I ran PBEsol calculations in VASP for 8 crystals of three elements, and the table below gives the elastic constant C33, heat capacity at 300 K and density of states near the Fermi level that came out of them.

```
crystal,structure,C33 (GPa),isobaric heat capacity at 300 K (J/(K·mol of atoms)),DOS within 0.2 eV of the Fermi level (states/eV per atom)
Zr2TaC3,I4/mmm,595,18.9,0.2
InBP2,P3m1,259,20.6,0.1
InBP2,R3m,243,20.6,0.1
GaAuO2,P6_3/mmc,459,20.2,0.1
Al4SbP3,R3m,149,21.4,0.0
Zr2CO,R-3m,329,20.3,0.3
LaAgSb2,P4/nmm,81,25.1,0.3
BaPd2P2,I4/mmm,169,25.1,0.4
```

No crystal in the table has an elastic constant C33 above that of Zr2TaC3, which is 595 GPa, or below that of LaAgSb2, which is 81 GPa. The heat capacity at 300 K tends to move opposite to the elastic constant C33, in the sense that crystals whose elastic constant C33 is higher mostly have a lower heat capacity at 300 K. BaPd2P2 and Al4SbP3 go against the trend. With an elastic constant C33 of 169 GPa, BaPd2P2 lies above Al4SbP3 at 149 GPa, while its heat capacity at 300 K is higher, at 25.1 J/(K·mol of atoms) against 21.4 J/(K·mol of atoms).